## Table of mean nearest-neighbour distance, longitudinal speed of sound and Debye temperature for crystals that contain indium

This table contains calculated values of the mean nearest-neighbour distance, longitudinal speed of sound and Debye temperature for 14 crystals that contain indium. The calculations were made with PET-OMat-S in UPET 0.3.1.

| crystal | mean nearest-neighbour distance (Å) | longitudinal speed of sound (km/s) | elastic Debye temperature (K) |
|---|---|---|---|
| Zn2InCuS4 (I-42m) | 2.35 | 4.97 | 317 |
| Al2Ga3InAs5P (Cm) | 2.47 | 4.97 | 328 |
| Al2InAs3 (P3m1) | 2.51 | 4.93 | 315 |
| AlGaInAs3 (Imm2) | 2.52 | 4.62 | 295 |
| NbInCS (R3m) | 2.39 | 4.49 | 348 |
| GaIn4As3P2 (Imm2) | 2.54 | 4.33 | 271 |
| AlInB2Sb4 (Cm) | 2.43 | 4.15 | 260 |
| Al2GaInSb4 (Cm) | 2.71 | 4.01 | 237 |
| BaZrInSi2 (Cmmm) | 2.79 | 3.72 | 200 |
| AlIn2Sb3 (Imm2) | 2.76 | 3.64 | 205 |
| AlInCu2Te4 (I-4) | 2.64 | 3.64 | 206 |
| Cs2NaInF6 (Fm-3m) | 2.37 | 3.46 | 240 |
| MgIn3Pt2 (R3m) | 2.76 | 3.42 | 174 |
| La3In (Cu3Au type) | 3.59 | 2.92 | 159 |

The Debye temperature ranges from 159 K for La3In to 348 K for NbInCS. The longitudinal speed of sound mostly increases along with the Debye temperature.

An exception is Cs2NaInF6: its Debye temperature is higher than that of BaZrInSi2 (240 K against 200 K), yet its longitudinal speed of sound is lower (3.46 km/s against 3.72 km/s). Crystals that contain arsenic, 4 in number, have a mean Debye temperature of 302 K. For the others the mean is 235 K. Some of these crystals are hypothetical, and calculations of this kind do not show whether all of them can be made.